Calculated formation energy and volume per atom for crystals that contain indium

Each of the 8 crystals that contain indium in the table was calculated with PBEsol in VASP 6.6.1, and the table gives the resulting formation energy and volume per atom.

| crystal | structure | formation energy (eV/atom) | volume per atom (Å³) |
|---|---|---|---|
| In2BiP | R3m | 0.0147 | 31.267 |
| AlGaIn2As4 | P3m1 | −0.2501 | 25.457 |
| Ga2In3As3P2 | R3m | −0.2339 | 24.866 |
| AlGaIn3As2P3 | Pm | −0.2563 | 24.273 |
| Al2GaIn2As3P2 | Pm | −0.3188 | 23.800 |
| InAg | Pm | −0.0105 | 19.994 |
| LaSc6InN8 | C2/m | −1.5956 | 12.310 |
| Y2Sc4AlIn3N10 | C2 | −1.2364 | 11.962 |

- Of all the entries, In2BiP reaches the highest formation energy and LaSc6InN8 the lowest, with 0.0147 eV/atom and −1.5956 eV/atom respectively.
- There is a general tendency for a higher formation energy to go with a larger volume per atom.
- The comparison of InAg with AlGaIn2As4 runs against the tendency: the formation energy of InAg is higher (−0.0105 eV/atom against −0.2501 eV/atom), whereas its volume per atom is smaller (19.994 Å³ against 25.457 Å³).

Calculations of this kind do not show whether all of these crystals can be made, and some of them exist only on paper.